We report the maximum atomic spin moment and mean nearest-neighbour distance of 14 crystals that contain oxygen, calculated at the PBEsol level with VASP 6.6.1.

```
crystal               max. spin moment of an atom (μB)  mean nearest-neighbour distance (Å)
Sr3Zr2RuO9 (P-3m1)                               1.392                               2.1710
Sr3NiIrO6 (R-3c)                                 1.276                               2.1400
BaSrNiO3 (Imm2)                                  0.126                               2.1277
NaVO2 (R-3m)                                     1.785                               2.1067
KLaRu2O6 (P4/mmm)                                0.188                               2.0905
SrNiO2 (P4/mmm)                                  0.432                               2.0692
Sr4Fe3MoO12 (P4/mmm)                             3.107                               2.0588
BaCaCr2O6 (P4/mmm)                               1.755                               2.0414
Zr4Hf2TiNbO16 (Imm2)                             0.333                               2.0359
Cu2SnO4 (Pbam)                                   0.562                               2.0229
Zr2HfVO8 (C222)                                  0.970                               1.9867
NaV2O5 (Cmcm)                                    0.537                               1.7979
Ni2SiO4 (spinel)                                 1.552                               1.7747
KCr3O8 (C2/m)                                    2.397                               1.7603
```

The data provide no clear evidence of a correlation between the mean nearest-neighbour distance and the maximum atomic spin moment.